Below are PBE values of maximum shift of a host atom, defect formation energy and density of states near the Fermi level for 7 nitrogen interstitials, all calculated with VASP.

```
crystal	crystal structure	defect	max. shift of a host atom (Å)	defect formation energy (eV)	DOS within 0.4 eV of the Fermi level (states/eV per atom)
Ti2CN	Pmm2	N interstitial, cell of 33 atoms	1.3	-0.2	0.6
RhIrO4	Cmmm	N interstitial, cell of 25 atoms	1.2	3.8	0.5
Al	hcp	N interstitial, −2.4% biaxial strain in the (0001) plane, cell of 37 atoms	0.2	-0.7	0.4
Cu2Sb	P4/nmm	N interstitial, cell of 25 atoms	0.3	2.7	0.3
TaC	rock salt	N interstitial, cell of 33 atoms	0.3	4.1	0.3
HfTiCN	R3m	N interstitial, cell of 29 atoms	0.2	2.5	0.3
TiB2	P6/mmm	N interstitial, cell of 25 atoms	0.1	4.7	0.2
```

Of all entries, the N interstitial in Ti2CN has the largest maximum shift of a host atom, at 1.3 Å, and the N interstitial in TiB2 the smallest maximum shift of a host atom, at 0.1 Å. Across the table, a higher density of states near the Fermi level and a larger maximum shift of a host atom generally occur together. The N interstitial in Al runs against this trend: its density of states near the Fermi level is higher than that of the N interstitial in Cu2Sb (0.4 states/eV per atom against 0.3 states/eV per atom), yet its maximum shift of a host atom is smaller (0.2 Å against 0.3 Å).

Each defect is neutral, and its energy assumes that atoms are exchanged with the pure elements.